Calculations with PBE in VASP 6.6.1 supplied the volume per atom and density shown here for 17 crystals of space group I4_1/amd. Unlike the other columns, the mean atomic mass comes directly from the formula, not from calculation.

```
crystal  volume per atom (Å³)  density (g/cm³)  mean atomic mass (u)
Li2Sn                    19.2              3.8                    44
In                       28.7              6.6                   115
BiTe2                    46.4              5.5                   155
V                        14.1              6.0                    51
MoS2                     17.5              5.1                    53
Sb                       29.5              6.9                   122
Ir                       16.2             19.7                   192
HfSiO4                   11.0              6.8                    45
Ca                       42.7              1.6                    40
ScAlN2                   10.2              4.1                    25
SiS4                     21.4              2.4                    31
Be2Pt                    11.2             10.6                    71
Be2Au                    12.6              9.4                    72
BP2                      12.1              3.3                    24
Pt                       17.1             18.9                   195
Ba                       60.4              3.8                   137
Pd                       16.9             10.5                   106
```

Across the table, density mostly increases along with mean atomic mass, so a higher mean atomic mass tends to mean a higher density. Consider Ba and HfSiO4. Although the mean atomic mass of Ba is higher (137 u against 45 u), its density is lower: 3.8 g/cm³ against 6.8 g/cm³.

More room per atom decides the case of Ba and HfSiO4: 60.4 Å³ against 11.0 Å³. With density equal to mean atomic mass over volume per atom, this makes Ba the less dense crystal despite its heavier atoms. Also against the trend: BiTe2 has a higher mean atomic mass than Be2Pt (155 u vs. 71 u) but a lower density (5.5 g/cm³ vs. 10.6 g/cm³). Despite heavier atoms, BiTe2 is less dense than Be2Pt. Its volume per atom is 46.4 Å³, against 11.2 Å³. Since density is mean atomic mass divided by volume per atom, this accounts for the difference. With PBE, volumes tend to come out slightly too large and densities slightly too low.